## Calculated mean nearest-neighbour distance and surface energy of films with (001) faces

This table summarizes calculated values of mean nearest-neighbour distance and surface energy for 19 films with (001) faces. Each value comes from PET-OMat-S, as implemented in UPET 0.3.1.

```
crystal,crystal structure,film,mean nearest-neighbour distance (Å),surface energy (J/m²)
Ta(001),bcc,8.2 Å,2.777,2.496
PbS(001),rock salt,11.8 Å,2.742,0.131
BaCeO3(001),Pnma,9.3 Å,2.290,0.748
Sc2AlN3(001),Immm,13.7 Å,2.104,2.517
LiGe(001),I4_1/amd,22.9 Å,2.709,0.398
TiSi2(001),Cmcm,8.8 Å,2.479,1.648
MgPb(001),C2/m,10.7 Å,3.179,0.334
Sr2CrO4(001),I4/mmm,12.7 Å,2.113,0.521
TiSi(001),Pnma,12.4 Å,2.475,2.310
W2MoSi6(001),C222,6.6 Å,2.556,1.815
NiSeS(001),P2_1/c,5.7 Å,2.279,0.204
CuAsS(001),Pnma,10.7 Å,2.239,0.900
LiCoAs(001),P4/nmm,12.1 Å,2.460,0.285
Ta2VC3(001),Immm,9.2 Å,2.138,2.947
FeNi(001),Pmma,12.9 Å,2.466,2.061
TiN(001),rock salt,10.4 Å,2.081,1.128
Pd(001),fcc,5.9 Å,2.768,1.488
Mo(001),bcc,15.8 Å,2.673,3.164
Ta2WSi6(001),C222,6.5 Å,2.573,1.972
```

Knowing the surface energy of a crystal in this set says little about its mean nearest-neighbour distance. Of all entries, MgPb(001) shows the largest mean nearest-neighbour distance and TiN(001) the smallest.